### Exercise: surface energy and mean nearest-neighbour distance of films that contain titanium

The surface energy and mean nearest-neighbour distance of 10 films that contain titanium are given below. These values come from calculations with SevenNet-0 in SevenNet 0.13.0.

| crystal | crystal structure | film | surface energy (J/m²) | mean nearest-neighbour distance (Å) |
|---|---|---|---|---|
| TiMoC(100) | I-4m2 | 6.3 Å | 2.092 | 2.05 |
| TiNbSi4(010) | P2_1/m | 5.4 Å | 1.541 | 2.47 |
| Hf2Ti2NbN5(010) | Imm2 | 4.4 Å | 1.337 | 2.02 |
| HfTiSi2(010) | P2_1/m | 7.4 Å | 1.889 | 2.52 |
| TiNb3N4(11-20) | P-6m2 | 4.4 Å | 2.214 | 2.06 |
| TiV2W(110) | Heusler | 8.7 Å | 2.549 | 2.56 |
| TiRu(110) | CsCl type | 6.5 Å | 1.775 | 2.57 |
| ZrHfTiN3(010) | Imm2 | 4.5 Å | 1.289 | 2.04 |
| TiGeSb(100) | P4/nmm | 9.2 Å | 0.964 | 2.72 |
| TiSiGe(100) | C2/c | 4.2 Å | 1.001 | 2.58 |

We look for a trend between the mean nearest-neighbour distance and the surface energy. This table shows none. For TiV2W(110) and TiRu(110), the mean nearest-neighbour distance is almost the same, at 2.56 Å and 2.57 Å. The surface energy is clearly different. It is 2.549 J/m² for TiV2W(110) and 1.775 J/m² for TiRu(110).